### Calculated distance to the site's neighbours and change in volume per atom of point defects in crystals that contain carbon

We calculate the distance to the site's neighbours and change in volume per atom of 13 point defects in crystals that contain carbon. We use PET-MAD-S 1.6 and run the calculations in UPET 0.3.1. The table below shows the results.

```
crystal,crystal structure,defect,mean distance to neighbours (Å),change in volume (%)
TaC,rock salt,12.5% Al,2.18,-1.59
HfTaC2,P4/mmm,25% N,2.26,-1.04
SiC,R3m,12.5% N,1.89,-1.01
Ti2CN,R-3m,25% O,2.19,-0.59
NbMoC2,P-3m1,25% Ta,2.26,-0.05
Nb2AsC,P6_3/mmc,"B-doped, cell of 32 atoms",2.25,0.33
Ti8C5,R-3m,"Hf-doped, cell of 26 atoms",2.21,1.25
NbMo3C2N2,P3m1,"P-doped, +1.2% biaxial strain in the (0001) plane, cell of 32 atoms",2.37,1.48
HfNb2CN2,P-3m1,25% Zr,2.33,1.65
Si5Ge3C2,Cm,"Sb-doped, cell of 30 atoms",2.49,1.74
ZrHfCN,R3m,"Pb-doped, cell of 28 atoms",2.50,2.59
Nb2WCN2,P3m1,"Se-doped, cell of 24 atoms",2.41,4.79
Ti4CN3,Pmmm,16.7% Cl,2.41,7.26
```

The change in volume per atom and the distance to the site's neighbours tend to rise together. A larger change in volume per atom usually goes with a larger distance to the site's neighbours. HfTaC2 with 25% N has a change in volume per atom of −1.04 % and a distance to the site's neighbours of 2.26 Å. Hf-doped Ti8C5 has a larger change in volume per atom, 1.25 %. Its distance to the site's neighbours, 2.21 Å, is nonetheless smaller. This pair goes against the trend. The change in volume per atom of Ti4CN3 with 16.7% Cl is 7.26 %. This is the largest value here. The smallest value belongs to TaC with 12.5% Al, at −1.59 %.